## Crystals of space group P4/mmm that contain rhodium: lattice parameter a and transverse speed of sound from calculation

The table lists the calculated lattice parameter a and transverse speed of sound of 9 crystals of space group P4/mmm that contain rhodium, obtained at the PBEsol level with GPAW.

| crystal | a (Å) | transverse speed of sound (km/s) |
|---|---|---|
| TiAl5Rh | 4.11 | 4.01 |
| TiAl2Rh | 3.89 | 3.43 |
| NbRhIr2 | 3.87 | 3.49 |
| NbCo2Rh | 3.71 | 3.80 |
| Al2CuRh | 2.97 | 3.18 |
| Al2NiRh | 2.94 | 3.42 |
| Fe2CoRh | 2.89 | 3.12 |
| TaRh | 2.84 | 2.50 |
| AgRh3 | 2.71 | 2.96 |

At one end of the range was TiAl5Rh, with a transverse speed of sound of 4.01 km/s. At the other was TaRh, with 2.50 km/s. Broadly, the crystals with the higher transverse speeds of sound were also those with the larger lattice parameters a.

A counterexample came from NbCo2Rh and TiAl2Rh: with 3.80 km/s the transverse speed of sound of NbCo2Rh was higher than the 3.43 km/s of TiAl2Rh, but its lattice parameter a of 3.71 Å was smaller than 3.89 Å. Although the transverse speed of sound of TiAl2Rh (3.43 km/s) was close to that of Al2NiRh (3.42 km/s), their lattice parameters a differed markedly, at 3.89 Å and 2.94 Å.